Band gaps of crystals that contain chlorine

Here are 13 crystals that contain chlorine together with their band gaps. These values are calculated, not measured: the method is LDA, and the program is SIESTA. The structures used here were relaxed beforehand with PBE. The mean atomic mass listed here follows from the formula and does not depend on the calculations. These calculations say nothing about whether each crystal can be made, and a few exist only on paper.

| crystal | band gap (eV) | mean atomic mass (u) |
|---|---|---|
| Cs3RbCl4 (Cmmm) | 4.6 | 78.2 |
| K3BrCl2 (P-6m2) | 4.0 | 44.7 |
| CsCaI2Cl (P4/mmm) | 3.8 | 92.4 |
| Cs2Cd2Br3Cl3 (P-6m2) | 2.9 | 83.7 |
| K2SnCl6 (P4/mnc) | 2.4 | 45.5 |
| Cs2SnCl6 (Fm-3m) | 2.4 | 66.4 |
| Na2SnCl6 (P4/mnc) | 2.4 | 41.9 |
| CsPbI2Cl (P4/mmm) | 1.4 | 125.9 |
| Cs2GePbCl6 (P4/mmm) | 1.3 | 75.8 |
| TiBrCl (P4/nmm) | 0.5 | 54.4 |
| CsSnI2Cl (P4/mmm) | 0.4 | 108.2 |
| Y2ClF (R3m) | 0.0 | 58.1 |
| Rb4FeSbCl12 (P4/mmm) | 0.0 | 52.5 |

The band gap and the mean atomic mass do not seem to follow each other here in any clear way.